# Point defects in crystals that contain copper: substitution energy and maximum gap near the Fermi level from calculation

Using PBEsol as implemented in VASP, we computed the substitution energy and maximum gap near the Fermi level of 10 point defects in crystals that contain copper, and the table shows them side by side.

| crystal | crystal structure | defect | substitution energy (eV) | max. gap near the Fermi level (eV) |
|---|---|---|---|---|
| InCuO2 | C2/m | Cd-doped, +0.75% biaxial strain in the (11-20) plane, cell of 36 atoms | 0.018 | 0.240 |
| Cu2ZnSnS4 | I-4 | Li-doped, cell of 32 atoms | −0.538 | 0.300 |
| ZnCu2SiSe4 | I-4 | Bi-doped, cell of 32 atoms | 1.419 | 0.319 |
| CrCuSnS4 | Imma | Hf-doped, cell of 28 atoms | −3.220 | 0.347 |
| AlCuTe2 | I-42d | Ge-doped, cell of 32 atoms | 1.392 | 0.433 |
| CuP2 | P2_1/c | Zn-doped, cell of 24 atoms | 0.818 | 0.700 |
| La3CuGeSe7 | P6_3 | Sb-doped, cell of 24 atoms | 2.526 | 0.876 |
| NbCu3Se4 | P-42m | Sb-doped, −3% biaxial strain in the (001) plane, cell of 32 atoms | 4.263 | 1.001 |
| Zn2GaCuS4 | I-42m | Si-doped, cell of 32 atoms | 1.892 | 1.142 |
| AlCuSi2O6 | C2/c | Ge-doped, cell of 40 atoms | 5.619 | 1.300 |

A larger maximum gap near the Fermi level generally goes with a higher substitution energy here, although individual crystals may not follow it. One pair that goes against it is Hf-doped CrCuSnS4 and Cd-doped InCuO2. Although Hf-doped CrCuSnS4 has the larger maximum gap near the Fermi level, 0.347 eV compared with 0.240 eV, its substitution energy of −3.220 eV is lower than the 0.018 eV of Cd-doped InCuO2. Zn-doped CuP2 and Bi-doped ZnCu2SiSe4 likewise do not follow the rule. The maximum gap near the Fermi level of Zn-doped CuP2 is 0.700 eV and thus larger than that of Bi-doped ZnCu2SiSe4 at 0.319 eV, whereas the substitution energy of Zn-doped CuP2, 0.818 eV, is lower than that of Bi-doped ZnCu2SiSe4, 1.419 eV. No other crystal in the table reaches the maximum gap near the Fermi level of Ge-doped AlCuSi2O6, 1.300 eV, and none falls below that of Cd-doped InCuO2, 0.240 eV. The energies given are those of neutral defects, where atoms are exchanged with the pure elements.